### Surface energy and maximum atomic spin moment of films that contain aluminium

The table lists the surface energy and maximum atomic spin moment of 13 films that contain aluminium. All values were calculated with PBE in GPAW.

| crystal | crystal structure | film | surface energy (J/m²) | max. spin moment of an atom (μB) |
|---|---|---|---|---|
| MnAlInCu(110) | P4mm | 8.4 Å | 0.951 | 3.271 |
| AlCoAg(11-20) | P3m1 | 7.0 Å | 1.124 | 1.551 |
| Al2CoPt(110) | P4/mmm | 8.5 Å | 1.396 | 0.346 |
| Mn2Al5(100) | P4/mbm | 8.8 Å | 1.566 | 2.787 |
| Mn3Zn2Al(110) | P4/mmm | 5.8 Å | 1.682 | 3.432 |
| Al2CoNi(001) | Cmcm | 8.2 Å | 1.694 | 0.002 |
| Mn2ZnAl(110) | P4/mmm | 5.8 Å | 1.754 | 3.237 |
| AlCo(11-20) | R-3m | 5.4 Å | 1.816 | 1.116 |
| AlFe(110) | CsCl type | 8.2 Å | 1.888 | 2.102 |
| VAl3(100) | I4/mmm | 5.7 Å | 1.889 | 0.731 |
| AlFe3(110) | Fm-3m | 4.1 Å | 2.096 | 2.429 |
| NbMn2Al(110) | Heusler | 4.2 Å | 2.156 | 2.179 |
| AlFe2W(110) | Heusler | 8.3 Å | 2.401 | 1.250 |

The largest maximum atomic spin moment in the table belonged to Mn3Zn2Al(110) (3.432 μB), the smallest to Al2CoNi(001) (0.002 μB). The table showed no evident trend linking the surface energy to the maximum atomic spin moment.